Results for crystals that contain indium: elastic constant C13 and elastic constant C11

Below are the elastic constant C13 and elastic constant C11 of 16 crystals that contain indium. All values were calculated at the PET-OMat-S level with UPET 0.3.1.

| crystal | structure | C13 (GPa) | C11 (GPa) |
|---|---|---|---|
| InPd4 | P-6m2 | 111 | 144.4 |
| InFe2Rh3 | P-3m1 | 108 | 275.3 |
| Cr2InBiO6 | R3 | 106 | 258.9 |
| CrInCuRu | P4mm | 98 | 128.5 |
| In2Au9Sn | P-3m1 | 97 | 89.7 |
| InNi2Au2 | P3m1 | 88 | 127.8 |
| InCu9Sn2 | P-6m2 | 87 | 86.8 |
| AlGa3InN5 | R3m | 74 | 395.6 |
| In3Co2Ni | P-3m1 | 72 | 188.7 |
| InAgAu3 | P3m1 | 70 | 90.5 |
| In7Pd2Sn3 | P3m1 | 40 | 58.8 |
| In4Cu3 | I4/mmm | 33 | 79.3 |
| Ga2InBi2P | P3m1 | 27 | 54.2 |
| LiInTe2 | I-42d | 20 | 28.2 |
| VInAsN | R3m | 17 | 72.7 |
| Cs2InAuI6 | P4/mmm | 11 | 35.1 |

Cs2InAuI6 shows the lowest elastic constant C13 (11 GPa), and InPd4 the highest (111 GPa). As a rule, though not without exceptions, a higher elastic constant C11 goes together with a higher elastic constant C13 in this table.

An exception is AlGa3InN5: its elastic constant C11 (395.6 GPa) is higher than that of InPd4 (144.4 GPa), yet its elastic constant C13 (74 GPa) is lower than that of InPd4 (111 GPa). A comparison of In3Co2Ni with In2Au9Sn also runs against the trend. With 188.7 GPa against 89.7 GPa, In3Co2Ni has the higher elastic constant C11, but its elastic constant C13 of 72 GPa is lower than that of In2Au9Sn, which is 97 GPa.